Listed below are the formation energy, volume per atom and maximum atomic spin moment of 12 crystals of space group P4/mmm. All values were calculated with PBE+U using VASP 6.6.1.

```
crystal      formation energy (eV/atom)  volume per atom (Å³)  max. spin moment of an atom (μB)
K2MnZnF6                         -2.930                 14.80                              4.65
Rb2ZnCoF6                        -2.726                 14.69                              2.81
RbLuV2O7                         -2.675                 13.29                              0.00
Cs2CdNiF6                        -2.643                 17.16                              1.84
Rb2CoNiF6                        -2.640                 14.38                              2.81
Ba2YFe3O8                        -2.572                 13.35                              4.17
Sr4MnSn3O12                      -2.544                 13.44                              3.48
Cs3MnCu2F9                       -2.521                 15.94                              4.60
LaGdB12                          -0.489                 10.08                              6.89
Gd2Ga8Fe                         -0.419                 18.63                              6.92
Eu4Ga16Co3                       -0.358                 18.69                              6.68
Eu2CoAu8                         -0.223                 22.53                              6.74
```

The highest formation energy in the table is found for Eu2CoAu8 (-0.223 eV/atom), the lowest for K2MnZnF6 (-2.930 eV/atom). A tendency is seen for the maximum atomic spin moment to be larger in crystals whose formation energy is higher. Rb2CoNiF6 does not follow this tendency. Compared with K2MnZnF6, it has the higher formation energy (-2.640 eV/atom against -2.930 eV/atom), but the smaller maximum atomic spin moment (2.81 μB against 4.65 μB). Averaged over the 5 crystals that contain fluorine, the formation energy is -2.692 eV/atom. Over the other crystals it is -1.326 eV/atom.